For 14 crystals that contain germanium, we collect here the effective hole masses as calculated with r2SCAN using VASP 6.6.1. Before these calculations, all structures were relaxed with rev-vdW-DF2. Unlike the other columns, the mean atomic mass comes from the formula alone rather than from the calculations.

```
crystal	mean atomic mass (u)	hole mass (mₑ)
GeSnO2 (Cm)	55.8	1.0
GeSn3O4 (Cm)	61.6	0.9
GeSnS2 (Pmc2_1)	63.9	0.6
Ge2SeS (Pmn2_1)	64.1	0.3
GePbO2 (Cm)	78.0	2.2
ScGe2SbSe5 (P3m1)	78.5	0.5
Ge3SnSe4 (Pm)	81.6	0.4
GeSnTeS (Pmc2_1)	87.8	0.2
GeSb2Se4 (R3m)	90.3	0.2
Ge2Sn2Te2SeS (Pm)	93.6	0.2
GeSb2Te3Se (R3m)	111.1	0.1
GeBi3SbSe7 (P3m1)	114.5	0.2
ScGeBiTe4 (R3m)	119.6	0.2
GeBiSbTe4 (Cm)	130.5	0.4
```

- There is a general trend for the mean atomic mass to be lower where the effective hole mass is larger.
- GeBiSbTe4 does not fit this tendency: its effective hole mass is larger than that of GeSnTeS (0.4 mₑ against 0.2 mₑ), yet its mean atomic mass is higher (130.5 u against 87.8 u).
- At one end of the range sits GePbO2, with an effective hole mass of 2.2 mₑ. At the other end is GeSb2Te3Se, with 0.1 mₑ.
- The mean effective hole mass is 1.4 mₑ among the 3 crystals that contain oxygen and 0.3 mₑ among the rest.